## Table of ionisation energy, band gap and electron affinity for films that contain selenium

The table lists the ionisation energy, band gap and electron affinity of 8 films that contain selenium, calculated with PBEsol in VASP. Structures: relaxed with LDA prior to these calculations.

<table>
<tr><th>crystal</th><th>crystal structure</th><th>film</th><th>ionisation energy (eV)</th><th>band gap (eV)</th><th>electron affinity (eV)</th></tr>
<tr><td>Ge3Se2O4(101)</td><td>–</td><td>7 Å, Se at the surface</td><td>5.241</td><td>0.7</td><td>4.57</td></tr>
<tr><td>Hg2TeSe(11-20)</td><td>P3m1</td><td>6.6 Å</td><td>5.271</td><td>1.1</td><td>4.19</td></tr>
<tr><td>Zn3Cd2Se2S3(11-20)</td><td>R3m</td><td>3.9 Å</td><td>5.960</td><td>2.5</td><td>3.43</td></tr>
<tr><td>Cd2TeSe(11-20)</td><td>P3m1</td><td>8.8 Å</td><td>5.544</td><td>1.6</td><td>3.94</td></tr>
<tr><td>TlSe(101)</td><td>I4/mcm</td><td>10.3 Å</td><td>4.943</td><td>0.5</td><td>4.41</td></tr>
<tr><td>BiSeI(010)</td><td>Pnma</td><td>4.2 Å</td><td>6.020</td><td>1.8</td><td>4.20</td></tr>
<tr><td>CdSe(10-10)</td><td>–</td><td>11 Å, Se at the surface</td><td>5.606</td><td>1.2</td><td>4.44</td></tr>
<tr><td>Cd3TeSe2(10-10)</td><td>–</td><td>11 Å, Te at the surface</td><td>5.009</td><td>0.8</td><td>4.24</td></tr>
</table>

A larger band gap mostly goes with a higher ionisation energy in these crystals. Counter to this, Zn3Cd2Se2S3(11-20) combines a larger band gap than BiSeI(010) (2.5 eV against 1.8 eV) with a lower ionisation energy (5.960 eV against 6.020 eV). Of the crystals listed, Zn3Cd2Se2S3(11-20) has the largest band gap (2.5 eV) and TlSe(101) the smallest (0.5 eV).